We report mean nearest-neighbour distance, minimum optical phonon frequency, density and maximum zone-centre phonon frequency without LO shift of 15 crystals of space group P4/mmm, all computed with MACE-MPA-0 using MACE 0.3.16.

\begin{tabular}{lrrrr}
\hline
crystal & mean nearest-neighbour distance (Å) & min. optical phonon at Γ (cm⁻¹) & density (g/cm³) & max. phonon at Γ, no LO shift (cm⁻¹) \\
\hline
Mg2ScBiO6 & 2.1311 & -242 & 4.811 & 764.89 \\
BaSr2Zr3O9 & 2.2745 & -71 & 5.393 & 792.40 \\
AlCu & 2.6250 & 190 & 5.593 & 240.96 \\
Y2AlRuO6 & 2.0313 & -127 & 5.887 & 859.60 \\
LuYTi2O6 & 2.0918 & -150 & 6.491 & 701.25 \\
CdSn3O4 & 2.3553 & -282 & 6.620 & 330.75 \\
La2TiGaO6 & 2.1180 & 39 & 6.712 & 626.67 \\
Ti2AlPt & 2.7537 & 102 & 8.235 & 291.22 \\
NbPb2BiO6 & 2.2449 & -265 & 8.608 & 689.99 \\
Ti4Pd3Ir & 2.7192 & -88 & 9.348 & 254.81 \\
ZnPd & 2.6737 & 148 & 9.861 & 175.83 \\
Co2RhRu & 2.5944 & 115 & 10.609 & 220.83 \\
AlCu9Pt2 & 2.6074 & 70 & 10.691 & 278.11 \\
Mn2NiHg3 & 2.8161 & 31 & 12.232 & 151.94 \\
Cu2AgIr & 2.6402 & -28 & 12.660 & 219.53 \\
\hline
\end{tabular}

Crystals with a higher density mostly have a lower maximum zone-centre phonon frequency without LO shift. The trend does not hold for NbPb2BiO6 and AlCu: with a higher density (8.608 g/cm³ against 5.593 g/cm³), NbPb2BiO6 has a higher maximum zone-centre phonon frequency without LO shift (689.99 cm⁻¹ against 240.96 cm⁻¹). CdSn3O4 and La2TiGaO6 have nearly the same density (6.620 g/cm³ and 6.712 g/cm³) but clearly different maximum zone-centre phonon frequencies without LO shift (330.75 cm⁻¹ and 626.67 cm⁻¹). A mean density of 6.360 g/cm³ holds for the 7 crystals that contain oxygen, compared with 9.904 g/cm³ for the others. Cu2AgIr has the highest density (12.660 g/cm³), Mg2ScBiO6 the lowest (4.811 g/cm³). Phonon frequencies listed as negative are imaginary, so the structure in this form is not dynamically stable.